**Lattice parameter b and lattice parameter c computed for a set of crystals of space group Imm2 that contain sulfur**

This table collects calculated lattice parameter b and lattice parameter c for 11 crystals of space group Imm2 that contain sulfur, obtained with PBE+D3(BJ) in the unnamed code.

```
crystal     b (Å)   c (Å)
TaMo3Se2S6  24.25  5.5823
W3MoS8      24.25  5.4620
TaWMo2S8    23.97  5.5341
W3SnS8      23.95  5.8072
Zr3SnS8     23.94  6.1172
NbWMo2S8    23.92  5.5340
NbMo3S8     23.85  5.5311
Mo3SnS8     23.83  5.7967
VWMo2S8     23.80  5.4598
Nb3SnS8     23.79  5.8688
VMo3S8      23.72  5.4593
```

No clear trend links the lattice parameter b to the lattice parameter c here. Along the series VWMo2S8 5.4598 Å, NbWMo2S8 5.5340 Å, TaWMo2S8 5.5341 Å, each step down the group raises the lattice parameter c. The lattice parameter c ranges from 5.4593 Å for VMo3S8 to 6.1172 Å for Zr3SnS8. Crystals that contain tin, 4 in number, have a mean lattice parameter c of 5.8975 Å, while the rest average 5.5089 Å.